### Band gap, mean nearest-neighbour distance, minimum optical phonon frequency and maximum zone-centre phonon frequency without LO shift across crystals that contain potassium

Below, 11 crystals that contain potassium are compared by their band gap, mean nearest-neighbour distance, minimum optical phonon frequency and maximum zone-centre phonon frequency without LO shift. Every entry is a calculated result, obtained with PBEsol in VASP 6.6.1.

```json
[
  {"crystal": "KPCO", "structure": "R3m", "band gap (eV)": 3.27, "mean nearest-neighbour distance (Å)": 1.7280, "min. optical phonon at Γ (cm⁻¹)": 70, "max. phonon at Γ, no LO shift (cm⁻¹)": 1794.02},
  {"crystal": "K3Cr2CuO8", "structure": "P-3m1", "band gap (eV)": 1.15, "mean nearest-neighbour distance (Å)": 1.9113, "min. optical phonon at Γ (cm⁻¹)": 56, "max. phonon at Γ, no LO shift (cm⁻¹)": 973.28},
  {"crystal": "K2PdC2", "structure": "P-3m1", "band gap (eV)": 1.33, "mean nearest-neighbour distance (Å)": 2.0978, "min. optical phonon at Γ (cm⁻¹)": 53, "max. phonon at Γ, no LO shift (cm⁻¹)": 1828.19},
  {"crystal": "K2PdF4", "structure": "P4/mmm", "band gap (eV)": 1.36, "mean nearest-neighbour distance (Å)": 2.1890, "min. optical phonon at Γ (cm⁻¹)": 102, "max. phonon at Γ, no LO shift (cm⁻¹)": 532.80},
  {"crystal": "KLiSnN2", "structure": "P-4m2", "band gap (eV)": 0.58, "mean nearest-neighbour distance (Å)": 2.2433, "min. optical phonon at Γ (cm⁻¹)": 90, "max. phonon at Γ, no LO shift (cm⁻¹)": 554.41},
  {"crystal": "KCd4P3", "structure": "R-3m", "band gap (eV)": 0.00, "mean nearest-neighbour distance (Å)": 2.6759, "min. optical phonon at Γ (cm⁻¹)": 43, "max. phonon at Γ, no LO shift (cm⁻¹)": 268.48},
  {"crystal": "K2CdPbCl6", "structure": "P4/mmm", "band gap (eV)": 0.85, "mean nearest-neighbour distance (Å)": 2.8166, "min. optical phonon at Γ (cm⁻¹)": -63, "max. phonon at Γ, no LO shift (cm⁻¹)": 271.36},
  {"crystal": "CsKMgS2", "structure": "P-4m2", "band gap (eV)": 1.99, "mean nearest-neighbour distance (Å)": 2.8629, "min. optical phonon at Γ (cm⁻¹)": 42, "max. phonon at Γ, no LO shift (cm⁻¹)": 271.99},
  {"crystal": "CsKZnSe2", "structure": "P-4m2", "band gap (eV)": 0.71, "mean nearest-neighbour distance (Å)": 2.9085, "min. optical phonon at Γ (cm⁻¹)": 35, "max. phonon at Γ, no LO shift (cm⁻¹)": 162.01},
  {"crystal": "K2AuSb", "structure": "Cmcm", "band gap (eV)": 0.90, "mean nearest-neighbour distance (Å)": 3.0892, "min. optical phonon at Γ (cm⁻¹)": 32, "max. phonon at Γ, no LO shift (cm⁻¹)": 182.99},
  {"crystal": "KIn2Cl3", "structure": "Immm", "band gap (eV)": 2.00, "mean nearest-neighbour distance (Å)": 3.1145, "min. optical phonon at Γ (cm⁻¹)": -55, "max. phonon at Γ, no LO shift (cm⁻¹)": 145.26}
]
```

The band gap ranges from 0.00 eV for KCd4P3 to 3.27 eV for KPCO. There is no discernible relation between the maximum zone-centre phonon frequency without LO shift and the band gap in these data. The maximum zone-centre phonon frequency without LO shift hardly separates KPCO (1794.02 cm⁻¹) from K2PdC2 (1828.19 cm⁻¹). The band gap does, with 3.27 eV against 1.33 eV. The table lists imaginary phonon frequencies as negative numbers. Wherever such a value appears, the structure is unstable in the form considered.